# Computed densities of crystals that contain nickel

I calculated the densities of 11 crystals that contain nickel with PBEsol, using GPAW, and collected the results in the following table. Unlike the other columns, the mean atomic mass did not come from the calculations, since it follows from the formula alone.

```
crystal         structure  density (g/cm³)  mean atomic mass (u)
Ti5Nb2NiSi8            Pm              5.1                    44
Sc2Ni2SnTe            R3m              6.8                    76
CoNiB2             Pmn2_1              7.5                    35
Ni2Si                Pnma              7.5                    48
NiRuSi       half-Heusler              7.7                    63
NiPd7B4                Cm              9.7                    71
Co2NiSn             F-43m              9.7                    74
Al4CoNiIr2           Cmmm             10.1                    76
NiCu2Ag3Bi2           R3m             11.1                   116
NiAuPdGe             P3m1             12.2                   109
HfNi2         cubic Laves             12.3                    99
```

HfNi2 came out with the highest density, 12.3 g/cm³, and Ti5Nb2NiSi8 with the lowest density, 5.1 g/cm³. Crystals with a higher mean atomic mass tended to have a higher density as well.

The trend was broken by Sc2Ni2SnTe and NiRuSi: although the mean atomic mass of Sc2Ni2SnTe (76 u) was higher than that of NiRuSi (63 u), its density (6.8 g/cm³) was lower than that of NiRuSi (7.7 g/cm³). Although its atoms were heavier, Sc2Ni2SnTe was less dense than NiRuSi because they took up more room, with a volume per atom of 18.410 Å³ against 13.556 Å³. The mean density was 6.8 g/cm³ for the 3 crystals that contain silicon and 9.9 g/cm³ for the remaining ones.